### Lattice parameter c, Poisson's ratio and volume per atom for a set of crystals of space group P4/nmm that contain carbon

This entry collects calculated values of the lattice parameter c, Poisson's ratio and volume per atom for 9 crystals of space group P4/nmm that contain carbon. All calculations were carried out in MACE at the MACE-MPA-0 level.

| crystal | c (Å) | Poisson's ratio | volume per atom (Å³) |
|---|---|---|---|
| NbWC | 7.814 | 0.3107 | 13.28 |
| NbMoC | 7.742 | 0.2991 | 13.15 |
| ZrNbCN | 9.217 | 0.2787 | 11.82 |
| NbVC | 7.420 | 0.2748 | 12.31 |
| TaNbC2 | 8.983 | 0.2659 | 11.32 |
| TiVC | 7.358 | 0.2544 | 11.54 |
| ZrNbC2 | 9.216 | 0.2428 | 12.26 |
| HfTaC2 | 9.101 | 0.2188 | 11.77 |
| HfTiC2 | 8.998 | 0.1922 | 11.55 |

The volume per atom ranges from 11.32 Å³ for TaNbC2 to 13.28 Å³ for NbWC. Taken as a whole, the data suggest that a larger volume per atom is usually accompanied by a higher Poisson's ratio. One departure from this pattern concerns HfTaC2 and TaNbC2. The volume per atom of HfTaC2 is larger (11.77 Å³ against 11.32 Å³), while its Poisson's ratio is lower (0.2188 against 0.2659). A mean volume per atom of 12.36 Å³ is found for the 6 entries that contain niobium, compared with 11.62 Å³ for the rest of the table.